Below are 12 films that contain silicon with their density of states near the Fermi level and surface energy. All values come from PBE calculations run in SIESTA.

| crystal | crystal structure | film | DOS within 0.2 eV of the Fermi level (states/eV per atom) | surface energy (J/m²) |
|---|---|---|---|---|
| TiNiSi(001) | Pnma | 3.5 Å | 1.16 | 2.464 |
| MoSi2(001) | I4/mmm | 7.9 Å | 0.49 | 2.376 |
| ZrTiSi2(010) | Pmc2_1 | 5.2 Å | 1.23 | 2.335 |
| NbV2Si6(001) | C222 | 19.3 Å | 0.60 | 2.276 |
| NiPtSi2(010) | Pmc2_1 | 17.6 Å | 0.44 | 2.106 |
| CoMoSi(110) | half-Heusler | 7.8 Å | 0.35 | 1.974 |
| TiSiGe(001) | C2/c | 8.7 Å | 0.76 | 1.693 |
| LaCo2SiGe(100) | I4mm | 4.0 Å | 0.92 | 1.633 |
| Ni3Si2Ge(001) | Pmmn | 9.5 Å | 0.29 | 1.531 |
| NiPdSiGe(010) | Pmc2_1 | 18.2 Å | 0.38 | 1.448 |
| CoNi2Si6(11-20) | P-3m1 | 7.6 Å | 0.29 | 1.421 |
| Si2GeC(11-20) | P3m1 | 8.7 Å | 0.18 | 0.258 |

The density of states near the Fermi level is highest for ZrTiSi2(010) and lowest for Si2GeC(11-20), with values of 1.23 states/eV per atom and 0.18 states/eV per atom. The surface energy and the density of states near the Fermi level tend to rise together: where the surface energy is higher, the density of states near the Fermi level is usually higher. An exception appears with MoSi2(001), whose surface energy of 2.376 J/m² exceeds that of LaCo2SiGe(100) (1.633 J/m²). Its density of states near the Fermi level, 0.49 states/eV per atom, is nevertheless lower than that of LaCo2SiGe(100), 0.92 states/eV per atom.